Listed below are 7 crystals of the NiAs type together with their lattice parameter a, density and minimum direct gap. These values were obtained from r2SCAN calculations in VASP 6.6.1. The mean atomic mass is not a calculated result. It follows directly from the chemical formula.

```
crystal	a (Å)	density (g/cm³)	mean atomic mass (u)	minimum direct gap (eV)
MgO	2.917	3.6	20.2	5.377
GaN	2.971	7.2	41.9	2.225
MnSe	3.813	5.6	67.0	1.634
CdS	3.845	5.8	72.2	1.225
CdSe	4.022	6.8	95.7	0.547
LaP	4.221	4.9	84.9	0.212
CaTe	4.460	4.2	83.8	2.378
```

As a rule, though not without exceptions, the crystals with the higher mean atomic mass are also those with the larger lattice parameter a. This does not hold for CdSe and CaTe. The mean atomic mass is 95.7 u for CdSe and 83.8 u for CaTe, whereas the lattice parameter a is 4.022 Å for CdSe and 4.460 Å for CaTe, so that the lattice parameter a of CdSe is smaller.